Crystals that contain tantalum and their calculated mean nearest-neighbour distance and formation energy

The table below lists the mean nearest-neighbour distance and formation energy of 10 crystals that contain tantalum, all calculated with PBE in VASP 6.6.1.

```
crystal            mean nearest-neighbour distance (Å)  formation energy (eV/atom)
TaWSi2 (R-3m)                                   2.5272                       0.267
TaNiSi4 (R-3m)                                  2.3726                      -0.200
Ta2NbGe6 (C222)                                 2.6844                      -0.260
ZrTaGe2 (Immm)                                  2.6952                      -0.326
TaNb4P5 (R-3m)                                  2.5256                      -0.595
Ta2S5 (Cmmm)                                    2.3932                      -0.618
HfTi2Ta2N5 (R3m)                                2.1811                      -1.385
Li2TaZnO4 (P-6m2)                               1.9608                      -2.049
KTaAlBiO6 (P4mm)                                2.0824                      -2.346
LuTaO4 (C2/c)                                   1.9676                      -3.294
```

TaWSi2 stands out with the highest formation energy, 0.267 eV/atom, whereas the lowest value, -3.294 eV/atom, is found for LuTaO4. There is a general tendency for the mean nearest-neighbour distance to be larger where the formation energy is higher. TaWSi2 and ZrTaGe2 go against this tendency: with a formation energy of 0.267 eV/atom, TaWSi2 exceeds ZrTaGe2 (-0.326 eV/atom) in this respect, yet its mean nearest-neighbour distance, 2.5272 Å, is smaller than that of ZrTaGe2, 2.6952 Å.